## Maximum atomic spin moment and density of states near the Fermi level of films that contain cobalt

Calculated values of maximum atomic spin moment and density of states near the Fermi level for 7 films that contain cobalt follow. Method: r2SCAN. Program: GPAW 26.7.0. All calculations use structures relaxed earlier with PBEsol.

<table>
<tr><th>crystal</th><th>film</th><th>max. spin moment of an atom (μB)</th><th>DOS within 0.2 eV of the Fermi level (states/eV per atom)</th></tr>
<tr><td>CoCu(0001)</td><td>8 Å, Cu at the surface</td><td>1.8</td><td>0.484</td></tr>
<tr><td>Co5Mo4Si6(110)</td><td>9 Å, Mo at the surface</td><td>0.5</td><td>0.693</td></tr>
<tr><td>CoPd(0001)</td><td>8 Å, Pd at the surface</td><td>2.0</td><td>0.825</td></tr>
<tr><td>TiVCo(001)</td><td>10 Å, V at the surface</td><td>1.5</td><td>1.038</td></tr>
<tr><td>Fe3Co2(0001)</td><td>10 Å, Co at the surface</td><td>2.7</td><td>1.056</td></tr>
<tr><td>TiNbCo(001)</td><td>10 Å, Nb at the surface</td><td>1.5</td><td>1.075</td></tr>
<tr><td>Ti2Co(001)</td><td>10 Å, Ti at the surface</td><td>1.1</td><td>1.235</td></tr>
</table>

Ti2Co(001) has the highest density of states near the Fermi level in the table (1.235 states/eV per atom), CoCu(0001) the lowest density of states near the Fermi level (0.484 states/eV per atom). The maximum atomic spin moment and the density of states near the Fermi level show no clear relation in this table.